The table below gives calculated values of the surface energy and work function for 10 films that contain silver. All calculations used r2SCAN as implemented in VASP.

```
crystal,crystal structure,film,surface energy (J/m²),work function (eV)
Cu6Ag(001),C2/m,11.5 Å,1.89,4.229
ZrAg(110),P4/nmm,9.7 Å,1.60,4.174
AlCuAg(100),Imm2,7.6 Å,1.41,4.166
TiAlAg2(110),P4/mmm,8.4 Å,1.30,4.265
CrAg2O2(10-10),P-3m1,10.1 Å,1.18,4.601
AlAg3(100),Pmmn,6.9 Å,0.97,4.624
Ag2F(11-20),CdI2 type,4.4 Å,0.84,4.268
InAgSe2(11-20),R-3m,9.9 Å,0.55,4.884
AgSnBi(11-20),R-3m,9.0 Å,0.53,4.474
In2AgAsSe2(100),I-4m2,10.7 Å,0.47,4.690
```

Crystals with a higher surface energy tend to have a smaller work function. For Cu6Ag(001) and AlCuAg(100), the trend does not hold: the surface energy is 1.89 J/m² for Cu6Ag(001) and 1.41 J/m² for AlCuAg(100), whereas the work function is 4.229 eV and 4.166 eV, respectively, so the work function of Cu6Ag(001) is larger. Of all entries, Cu6Ag(001) has the highest surface energy (1.89 J/m²) and In2AgAsSe2(100) the lowest (0.47 J/m²).